Values of formation energy and band gap for crystals that contain chlorine

This table gives calculated formation energy and band gap for 7 crystals that contain chlorine. The calculations used PBE+D3(BJ) and were run in GPAW 26.7.0.

| crystal | formation energy (eV/atom) | band gap (eV) |
|---|---|---|
| InAuPCl (Pmn2_1) | -0.193 | 0.000 |
| NbSbAs2Cl2 (P3m1) | -0.313 | 0.000 |
| VInAs2Cl2 (Amm2) | -0.435 | 0.000 |
| TlAuCl4 (C2/m) | -0.494 | 0.000 |
| TaNbBr5Cl3 (P1) | -1.234 | 0.835 |
| KNbCl6 (I-4m2) | -1.593 | 2.036 |
| YTaBr5Cl3 (P1) | -1.610 | 1.347 |

As a rule, though with some exceptions, the formation energy is lower for crystals whose band gap is larger. The tendency does not hold for KNbCl6 and YTaBr5Cl3: KNbCl6 has the larger band gap of the two, 2.036 eV against 1.347 eV, but its formation energy, -1.593 eV/atom, is higher than that of YTaBr5Cl3, -1.610 eV/atom. At -0.193 eV/atom, InAuPCl has the highest formation energy in the table, and YTaBr5Cl3, at -1.610 eV/atom, has the lowest. With PBE+D3(BJ), calculated band gaps tend to fall below the measured values.